### Results for point defects in crystals that contain carbon: change in volume per atom and distance to the site's neighbours

We calculated the change in volume per atom and distance to the site's neighbours of 12 point defects in crystals that contain carbon with CHGNet 0.3.0, using the chgnet package, and collected the results in this table.

| crystal | crystal structure | defect | change in volume (%) | mean distance to neighbours (Å) |
|---|---|---|---|---|
| HfTiCN | R-3m | 25% B | 1.5 | 2.33 |
| SiC | R3m | 4.76% Al | 0.4 | 1.99 |
| TaNbMo2C2 | P3m1 | 8.33% N | -0.1 | 2.16 |
| Mn6Ga2CN | P4/mmm | 8.33% Cu | 1.9 | 1.96 |
| Hf2Ti3CN4 | R3m | 6.25% S | 2.1 | 2.37 |
| Zr2Hf2C3N | C2/m | 12.5% Nb, +0.8% biaxial strain in the (10-10) plane | -0.6 | 2.30 |
| Li2CN2 | I4/mmm | Si-doped, cell of 45 atoms | 4.7 | 1.75 |
| MoSiC2 | P6_3mc | 6.25% P | 3.0 | 2.23 |
| HfNbCN | P4/mmm | 25% P | 5.5 | 2.45 |
| LaRh2B2C | I4/mmm | Ba-doped, cell of 30 atoms | 1.0 | 2.89 |
| ZrTiC2 | R-3m | 14.3% W | 0.2 | 2.21 |
| In2CS | P3m1 | 25% Sn, +1% biaxial strain in the (0001) plane | -0.7 | 2.16 |

Among these, Ba-doped LaRh2B2C has the largest distance to the site's neighbours (2.89 Å) and Si-doped Li2CN2 has the smallest distance to the site's neighbours (1.75 Å). In this table, the change in volume per atom and the distance to the site's neighbours don't seem to be related in any clear way.